## Crystals of three elements: density of states near the Fermi level, formation energy and volume per atom

Listed here are 13 crystals of three elements with their density of states near the Fermi level, formation energy and volume per atom. I obtained every value from SCAN calculations run in VASP.

```
crystal                DOS within 0.2 eV of the Fermi level (states/eV per atom)  formation energy (eV/atom)  volume per atom (Å³)
GaInTe2 (P4/mmm)                                                            0.41                     -0.2248                  27.6
HfMoN2 (P-6m2)                                                              0.57                     -0.9953                  10.6
Ru6SiGe2 (P-6)                                                              0.66                     -0.0889                  13.8
ZnNi3N (Pm-3m)                                                              0.56                     -0.1662                  10.2
Ta2AlC (R3m)                                                                0.31                     -0.5432                  14.1
Zr2W3N5 (P-6m2)                                                             0.25                     -0.8229                  10.9
IrRuSi2 (P4/mmm)                                                            0.55                     -0.5242                  12.5
AlWO4 (Cmmm)                                                                0.14                     -2.6932                   9.8
TiMo3N4 (P2/m)                                                              0.41                     -0.8211                   9.8
Ti2NbAl6 (C222)                                                             0.99                     -0.1602                  16.6
Li2CdSi (P-6m2)                                                             0.45                      0.3103                  18.0
CoPtSi (half-Heusler)                                                       0.39                     -0.6498                  13.3
ZrHf3N4 (P4/mmm)                                                            0.29                     -1.9710                  11.5
```

Where the formation energy is higher, the volume per atom tends to be larger too. ZnNi3N goes against this. Its formation energy is higher than that of CoPtSi (-0.1662 eV/atom against -0.6498 eV/atom), yet its volume per atom is smaller (10.2 Å³ against 13.3 Å³).